The following table contains calculated values of band gap and volume per atom for 6 crystals of space group Pm-3m that contain sulfur. The calculations were carried out in VASP 6.6.1 with SCAN.

| crystal | band gap (eV) | volume per atom (Å³) |
|---|---|---|
| Sr4Te3S | 2.26 | 35.3 |
| Cd4Te3S | 0.00 | 26.0 |
| Ba4Te3S | 2.06 | 41.4 |
| Ca4TeS3 | 2.49 | 25.4 |
| Ca4Te3S | 2.09 | 30.2 |
| S | 0.00 | 17.0 |

The series Ca4Te3S 2.09 eV, Sr4Te3S 2.26 eV, Ba4Te3S 2.06 eV shows that moving one element down its group of the periodic table does not always shift the band gap the same way. In this table, band gap and volume per atom are not related in any clear way.